For this report I calculated the volume per atom and density of 12 crystals that contain lutetium, using PBE in the unnamed plane-wave code, and the results are gathered in the table below. Unlike the other columns, the mean atomic mass comes straight from the formula rather than from the calculations.

```
crystal,structure,volume per atom (Å³),mean atomic mass (u),density (g/cm³)
LuBe3,Fm-3m,12.7,50.50,6.61
LuPd2O2,I4/mmm,15.4,83.96,9.04
Lu3BeH3,Pm-3m,18.1,76.71,7.05
LuC,zinc blende,18.4,93.49,8.42
LuSi2Ge3,R32,21.1,74.84,5.88
Li3Lu,P6_3/mmc,22.3,48.95,3.65
Lu3PbF,Pm-3m,23.0,150.22,10.86
LuHfF,P-6m2,24.4,124.15,8.45
LuSi2Ge3,P6/mmm,33.8,74.84,3.68
Rb3LuBe2,P6/mmm,38.2,74.90,3.26
K3LuN2,P6/mmm,39.4,53.38,2.25
K3LuN2,I4/mmm,42.1,53.38,2.10
```

The density ranges from 2.10 g/cm³ for K3LuN2 (I4/mmm) up to 10.86 g/cm³ for Lu3PbF. The data suggest that the mean atomic mass tends to increase with the density, even if not every crystal follows this. LuBe3 goes against this. Its density is higher than that of Rb3LuBe2 (6.61 g/cm³ against 3.26 g/cm³), yet its mean atomic mass is lower (50.50 u against 74.90 u). The volume per atom of Rb3LuBe2 is 38.2 Å³, whereas that of LuBe3 is 12.7 Å³. This is why Rb3LuBe2 is less dense even though its atoms are heavier, as density is simply the mean atomic mass divided by the volume per atom. Likewise, Li3Lu has a higher density than K3LuN2 (I4/mmm) (3.65 g/cm³ and 2.10 g/cm³ respectively), but the mean atomic mass of Li3Lu is lower, with 48.95 u against 53.38 u. It may seem surprising that K3LuN2 (I4/mmm) is less dense than Li3Lu when its atoms are heavier. The explanation is that they take up more room, 42.1 Å³ per atom compared with 22.3 Å³, and since density is mean atomic mass over volume per atom, this is enough to give K3LuN2 (I4/mmm) the lower density.